Calculations with r2SCAN+rVV10, carried out in the unnamed plane-wave code, provided the gap between filled and empty levels and change in volume per atom of the 7 point defects in crystals that contain niobium given in the table.

| crystal | crystal structure | defect | gap between filled and empty levels (eV) | change in volume (%) |
|---|---|---|---|---|
| LiNbO2 | P6_3/mmc | Se-doped, cell of 32 atoms | 1.7 | 5.9 |
| Sr2NbAlO6 | Fm-3m | Ga-doped, cell of 40 atoms | 3.6 | 1.0 |
| TaNbO5 | Pm | Cl-doped, cell of 28 atoms | 0.0 | 0.7 |
| LaNbO4 | I4_1/a | Re-doped, cell of 48 atoms | 1.3 | 0.0 |
| NbGa2SbO8 | Cm | Si-doped, cell of 48 atoms | 0.0 | -0.6 |
| ScNbO4 | P2/c | Ge-doped, cell of 48 atoms | 0.1 | -1.0 |
| Nb2FePtSn2 | I-42d | P-doped, cell of 24 atoms | 0.0 | -1.9 |

The changes in volume per atom and gaps between filled and empty levels in the table are broadly correlated: crystals with a larger change in volume per atom mostly show a larger gap between filled and empty levels. One deviation from the trend is found when Cl-doped TaNbO5 is compared with Ge-doped ScNbO4: with a larger change in volume per atom (0.7 % against -1.0 %), Cl-doped TaNbO5 nevertheless has a gap between filled and empty levels that is smaller (0.0 eV against 0.1 eV).